This data set lists the lattice parameter c and band gap of 7 crystals of space group Cm, all calculated with r2SCAN+D4 in VASP. Whether each of these crystals can be made is not something these calculations can show. Some exist only on paper.

```
crystal      c (Å)  band gap (eV)
Si2TeS3       5.64           2.20
Mg3Cd3Te5Se   7.42           1.99
Au5PS4Cl2     7.48           1.62
Al5InAs5P     8.05           1.53
GaSb3Te2S4    7.38           0.83
Al5SbAs5P     7.98           0.37
GaSb3Te2Se4   7.18           0.33
```

Al5InAs5P has the largest lattice parameter c in this set, 8.05 Å, while Si2TeS3 has the smallest, 5.64 Å. The lattice parameter c does not follow the band gap in any clear way here.